Table: surface energy and mean nearest-neighbour distance of films that contain lanthanum

For 9 films that contain lanthanum, the table lists surface energy and mean nearest-neighbour distance. These are calculated values, obtained with SevenNet-0 in SevenNet 0.13.0.

```
crystal          crystal structure    film  surface energy (J/m²)  mean nearest-neighbour distance (Å)
LaFe2Si2(100)               I4/mmm   8.1 Å                  1.425                                2.381
LaMn2Si2(101)               I4/mmm  11.3 Å                  1.348                                2.451
LaCu2(11-20)                P6/mmm   8.6 Å                  0.984                                2.668
CaLaAlO4(100)                 I4mm   3.7 Å                  0.953                                2.028
La2O3(10-11)                 P-3m1   8.9 Å                  0.818                                2.305
LaSn2(100)                    Cmmm   6.8 Å                  0.674                                3.208
La3In(111)              Cu3Au type   8.8 Å                  0.495                                3.527
LaSbTe(101)                 P4/nmm   7.9 Å                  0.476                                3.085
Li3LaSeC(11-20)               P3m1   4.0 Å                  0.381                                2.246
```

There is no obvious link between the surface energy and the mean nearest-neighbour distance here. The mean nearest-neighbour distance ranges from 2.028 Å for CaLaAlO4(100) up to 3.527 Å for La3In(111).